Data on point defects in crystals that contain titanium: change in volume per atom, density of states near the Fermi level and distance to the site's neighbours

Calculations with r2SCAN+rVV10 in the unnamed plane-wave code provided the change in volume per atom, density of states near the Fermi level and distance to the site's neighbours for the 8 point defects in crystals that contain titanium in the following table.

| crystal | crystal structure | defect | change in volume (%) | DOS within 0.4 eV of the Fermi level (states/eV per atom) | mean distance to neighbours (Å) |
|---|---|---|---|---|---|
| TiSe | NiAs type | Hf-doped, cell of 36 atoms | 0.8 | 0.62 | 2.64 |
| Ti2In5 | P4/mbm | Cd-doped, cell of 28 atoms | -0.1 | 0.65 | 3.03 |
| Ti2Al2NiCu2Ir | P-4m2 | Cd-doped, cell of 32 atoms | 2.1 | 0.52 | 2.66 |
| NaTiO2 | R3m | Co-doped, cell of 28 atoms | 0.8 | 0.20 | 2.18 |
| TiAg | P4/nmm | Cd-doped, cell of 32 atoms | 0.5 | 0.54 | 2.92 |
| Ti3AlC2 | P6_3/mmc | Hf-doped, cell of 48 atoms | 0.9 | 0.29 | 2.17 |
| Ti4Te3Se3S2 | P3m1 | 25% Sb | 4.1 | 0.50 | 2.73 |
| ZrTiSi2 | P2_1/m | 25% Al | 3.3 | 0.43 | 2.70 |

Of all entries, Cd-doped Ti2In5 has the highest density of states near the Fermi level (0.65 states/eV per atom) and Co-doped NaTiO2 the lowest (0.20 states/eV per atom). Where the density of states near the Fermi level is higher, the distance to the site's neighbours is in most cases larger too. Compared with Ti4Te3Se3S2 with 25% Sb, Hf-doped TiSe has the higher density of states near the Fermi level (0.62 states/eV per atom against 0.50 states/eV per atom), but its distance to the site's neighbours, 2.64 Å, is smaller than the 2.73 Å of Ti4Te3Se3S2 with 25% Sb.